For 13 crystals of space group Cmmm, the density and mean nearest-neighbour distance were calculated in SIESTA 5.4.2 at the WC level and are listed in the table.

```
crystal     density (g/cm³)  mean nearest-neighbour distance (Å)
InTl2I3                7.06                               3.5810
Cd2PbS3                5.95                               2.6303
Na2ScTe2F              4.05                               2.5855
W2MoSe9                5.06                               2.4541
Ga3Ni5                 9.01                               2.4466
HfTi3S8                4.05                               2.3686
BaSrZr2O6              5.86                               2.2154
HfNb2Pb3O9             9.29                               2.1874
Ta5CrC6               13.26                               2.1694
MgZnSn2O4              5.91                               2.1629
La3Sc2TiO9             6.03                               2.1082
ZrTiO4                 4.87                               1.9861
Ti3VO8                 4.37                               1.9282
```

The density varies without a clear pattern when the crystals are ordered by mean nearest-neighbour distance. Close in mean nearest-neighbour distance (2.1694 Å against 2.1629 Å), Ta5CrC6 and MgZnSn2O4 still differ clearly in density (13.26 g/cm³ against 5.91 g/cm³).